## Table of change in volume per atom and distance to the site's neighbours for point defects in crystals that contain bismuth

The following table gives change in volume per atom and distance to the site's neighbours for 8 point defects in crystals that contain bismuth. Each value is a calculated one. The method is rev-vdW-DF2, and the program is VASP.

| crystal | crystal structure | defect | change in volume (%) | mean distance to neighbours (Å) |
|---|---|---|---|---|
| GaIn3Bi3Sb | Pmm2 | 16.7% Sn | 0.707 | 3.51 |
| Bi2TeI | R-3m | 6.25% Pb, −1.6% biaxial strain in the (0001) plane | -0.747 | 3.23 |
| SnBiSbSe4 | R3m | Cl-doped, cell of 28 atoms | 0.502 | 3.11 |
| BiSbTe2Se | Cm | Sn-doped, cell of 30 atoms | -0.997 | 3.04 |
| SnBiSbTe4 | R3m | As-doped, cell of 28 atoms | -2.480 | 3.03 |
| BiSbTe3 | P3m1 | 11.1% As | -4.467 | 3.02 |
| BiSI | Pnma | Cl-doped, cell of 24 atoms | -1.647 | 2.91 |
| AgBiSCl2 | Cmcm | Zr-doped, cell of 30 atoms | -1.668 | 2.71 |

The change in volume per atom tends to follow the distance to the site's neighbours. When the distance to the site's neighbours is larger, the change in volume per atom is mostly larger. As-doped SnBiSbTe4 and Cl-doped BiSI break the pattern. The distance to the site's neighbours is 3.03 Å for As-doped SnBiSbTe4 and 2.91 Å for Cl-doped BiSI. The change in volume per atom is -2.480 % for As-doped SnBiSbTe4 and -1.647 % for Cl-doped BiSI, so that of As-doped SnBiSbTe4 is smaller. BiSbTe3 with 11.1% As and Zr-doped AgBiSCl2 also break the trend. BiSbTe3 with 11.1% As has the larger distance to the site's neighbours, 3.02 Å compared with 2.71 Å. But its change in volume per atom, -4.467 %, is smaller than the -1.668 % of Zr-doped AgBiSCl2. The change in volume per atom ranges from -4.467 % for BiSbTe3 with 11.1% As to 0.707 % for GaIn3Bi3Sb with 16.7% Sn. The 4 crystals that contain tellurium have a mean change in volume per atom of -2.173 %. The others have a mean of -0.526 %. Compare Sn-doped BiSbTe2Se and BiSbTe3 with 11.1% As. Their distance to the site's neighbours is almost equal, at 3.04 Å and 3.02 Å. Their change in volume per atom differs, at -0.997 % and -4.467 %.